**Results for crystals that contain indium: mean nearest-neighbour distances**

Runs in MACE 0.3.16 with MACE-MPA-0 gave the mean nearest-neighbour distances of the 9 crystals that contain indium listed in the table. The mean atomic mass in the table was not calculated in these runs. It follows from the formula.

| crystal | structure | mean atomic mass (u) | mean nearest-neighbour distance (Å) |
|---|---|---|---|
| YSc2Ga2InN6 | C2 | 43.1 | 2.175 |
| MnInO3 | P6_3/mmc | 43.6 | 2.019 |
| Y2Sc2InN5 | C2/m | 45.3 | 2.298 |
| Al3InAsP3 | Pmm2 | 45.5 | 2.426 |
| AlGa2In3N6 | P31m | 49.6 | 1.983 |
| AlGa3InAs5 | C2 | 72.6 | 2.509 |
| HfInN2 | P4/mmm | 80.3 | 2.304 |
| MgGaIn2 | F222 | 80.9 | 3.175 |
| RbInSe | Cmcm | 93.1 | 3.314 |

The table showed a tendency for the mean atomic mass to be higher in crystals whose mean nearest-neighbour distance was larger. One case ran the other way: YSc2Ga2InN6, with the larger mean nearest-neighbour distance (2.175 Å against 1.983 Å for AlGa2In3N6), had a mean atomic mass of 43.1 u, lower than the 49.6 u of AlGa2In3N6.